Density of states near the Fermi level and Fermi velocity calculated for crystals of space group Pmm2

This memo collects calculated density of states near the Fermi level and Fermi velocity for 6 crystals of space group Pmm2. The calculations were run with revPBE in GPAW 26.7.0. Structural relaxation was done in advance with PBE, and these calculations start from the relaxed structures. The mean atomic mass column follows from the chemical formula and does not depend on the calculations.

\begin{tabular}{lrrr}
\hline
crystal & DOS within 0.2 eV of the Fermi level (states/eV per atom) & mean Fermi velocity (×10⁵ m/s) & mean atomic mass (u) \\
\hline
TiVCo2 & 1.24 & 2.3 & 54.2 \\
TiSiSnC & 0.60 & 2.7 & 51.7 \\
TaSiSnC & 0.57 & 3.6 & 84.9 \\
SnGeSiC & 0.37 & 7.2 & 57.9 \\
AlGaSbN & 0.31 & 7.5 & 58.1 \\
AlGaAsN & 0.15 & 4.6 & 46.4 \\
\hline
\end{tabular}

The density of states near the Fermi level and the Fermi velocity mostly move in opposite directions. A crystal with a higher density of states near the Fermi level usually has a lower Fermi velocity. Comparing SnGeSiC with AlGaAsN shows an exception. The density of states near the Fermi level of SnGeSiC is higher (0.37 states/eV per atom against 0.15 states/eV per atom), while its Fermi velocity is higher (7.2 ×10⁵ m/s against 4.6 ×10⁵ m/s). The highest Fermi velocity in the table belongs to AlGaSbN (7.5 ×10⁵ m/s), and the lowest belongs to TiVCo2 (2.3 ×10⁵ m/s).